### Calculated mean nearest-neighbour distance and density for crystals that contain selenium

For 9 crystals that contain selenium, the mean nearest-neighbour distance and density were calculated at the LDA level in VASP. The results are tabulated below.

```
crystal,mean nearest-neighbour distance (Å),density (g/cm³)
HfReSe2S2 (P-6m2),2.508,8.09
MnZnTeSe (R-3m),2.600,7.15
Hg2GeSe4 (I-42m),2.446,7.04
Cd2Hg3PbSe3S3 (P31m),2.563,6.89
Zr3HfSe8 (P-43m),2.641,6.60
Ge2SnTeSe2 (I4/mmm),2.747,6.21
Zn3CdSe3S (R3m),2.383,5.40
MgCd4SeS4 (I-4m2),2.491,4.67
Mg2SeS (R-3m),2.616,3.63
```

The density was highest for HfReSe2S2 (8.09 g/cm³) and lowest for Mg2SeS (3.63 g/cm³). The data showed no consistent trend between the mean nearest-neighbour distance and the density.